Computed mean nearest-neighbour distance and density, crystals of space group P2/m

Calculations with PBEsol in VASP gave the mean nearest-neighbour distance and density of the 14 crystals of space group P2/m in this table. Unlike the other columns, the mean atomic mass comes from the formula, not from the calculations.

| crystal | mean nearest-neighbour distance (Å) | mean atomic mass (u) | density (g/cm³) |
|---|---|---|---|
| Fe2NiIr | 2.54 | 91 | 12.8 |
| CoAu3Sn4 | 2.65 | 141 | 11.3 |
| HfTiNbWN4 | 2.16 | 70 | 11.3 |
| NbMo3N4 | 2.17 | 55 | 9.1 |
| Al2RhRu | 2.55 | 64 | 8.2 |
| Co2CuPdO4 | 1.89 | 44 | 7.4 |
| Ti2MnMo | 2.53 | 62 | 7.3 |
| AlMo | 2.64 | 61 | 6.7 |
| TiGe3O8 | 1.90 | 33 | 5.6 |
| KLaZrTiO6 | 2.11 | 41 | 5.3 |
| Al8Cd2NiPt | 2.47 | 58 | 5.3 |
| Mg4ZrSnO8 | 2.04 | 31 | 4.6 |
| Ti6P5C | 2.33 | 38 | 4.4 |
| Si5Ge | 2.36 | 36 | 2.9 |

- At 12.8 g/cm³, the density of Fe2NiIr is the highest. At 2.9 g/cm³, that of Si5Ge is the lowest.
- Crystals with a higher density mostly have a higher mean atomic mass.
- The tendency does not hold for NbMo3N4 against Ti2MnMo. With a density of 9.1 g/cm³ against 7.3 g/cm³, NbMo3N4 still has a mean atomic mass of 55 u, which is lower than the 62 u of Ti2MnMo.
- The lower density of Ti2MnMo comes from the room its atoms take up: volume per atom 14.1 Å³, compared with 10.0 Å³ for NbMo3N4. This outweighs their greater mass.
- Compare Co2CuPdO4 with AlMo as well. The density of Co2CuPdO4 is higher (7.4 g/cm³ versus 6.7 g/cm³), while its mean atomic mass is lower (44 u versus 61 u), which is another exception.
- Compare the volumes per atom: 15.2 Å³ for AlMo, 9.9 Å³ for Co2CuPdO4. The extra room taken by each atom explains why AlMo is less dense despite its heavier atoms.